Calculated density, mean nearest-neighbour distance and density of states near the Fermi level: crystals that contain platinum

For 7 crystals that contain platinum, we calculated the density, mean nearest-neighbour distance and density of states near the Fermi level with r2SCAN+rVV10, using the unnamed plane-wave code. The results are collected in the table. Unlike the other columns, the mean atomic mass comes straight from the formula and not from the calculations.

| crystal | density (g/cm³) | mean nearest-neighbour distance (Å) | mean atomic mass (u) | DOS within 0.2 eV of the Fermi level (states/eV per atom) |
|---|---|---|---|---|
| PtIrSi2 (Pmc2_1) | 12.68 | 2.3995 | 110.87 | 0.1 |
| Be2PtRu (P4/mmm) | 12.02 | 2.4014 | 78.54 | 0.6 |
| Pd4Pt2Si3 (Amm2) | 11.72 | 2.4403 | 100.01 | 0.2 |
| NiPtGe2 (Pmc2_1) | 11.28 | 2.3913 | 99.76 | 0.3 |
| PdPtSiGe (Pmn2_1) | 10.79 | 2.4448 | 100.55 | 0.2 |
| PtWTe4 (P2/m) | 9.37 | 2.7029 | 148.22 | 0.5 |
| Co3PtSi4 (R3) | 8.81 | 2.3354 | 60.53 | 0.4 |

In most cases, the crystals whose mean nearest-neighbour distance is larger are also those whose mean atomic mass is higher. One exception is Pd4Pt2Si3, whose mean nearest-neighbour distance of 2.4403 Å is larger than the 2.3995 Å of PtIrSi2, whilst its mean atomic mass, 100.01 u, is lower than 110.87 u.